I calculated the formation energy, mean nearest-neighbour distance and density for 8 crystals that contain magnesium with PET-MAD-S 1.6, using UPET 0.3.1, and put the results in the table below. The mean atomic mass isn't a calculated result. It follows directly from the formula.

```
crystal               formation energy (eV/atom)  mean atomic mass (u)  mean nearest-neighbour distance (Å)  density (g/cm³)
MgF2 (Pa-3)                              -3.8034                 20.77                                 2.01            3.473
Mg2GaAgS4 (Pmn2_1)                       -1.1657                 44.31                                 2.36            3.311
MgHg4S5 (I-4)                            -0.5108                 98.70                                 2.51            6.443
Mg5Cd3Se8 (P222)                         -1.2064                 68.16                                 2.59            4.161
Mg2AsI (R3m)                             -0.8164                 62.61                                 2.60            3.255
NaMgP (P6_3mc)                           -0.6118                 26.09                                 2.66            1.737
Mg6Zn5In (Imm2)                          -0.0379                 48.96                                 2.68            4.233
Ba3Mg2Zr3Sb10 (Amm2)                     -0.5979                108.44                                 2.99            6.404
```

At the top end for mean nearest-neighbour distance is Ba3Mg2Zr3Sb10 with 2.99 Å. At the bottom is MgF2 with 2.01 Å. As a rule, a higher formation energy goes along with a larger mean nearest-neighbour distance in this table, though it doesn't hold for every pair. One exception is MgHg4S5 compared with Mg2AsI: the formation energy of MgHg4S5 is higher (-0.5108 eV/atom against -0.8164 eV/atom), but its mean nearest-neighbour distance is smaller, at 2.51 Å against 2.60 Å.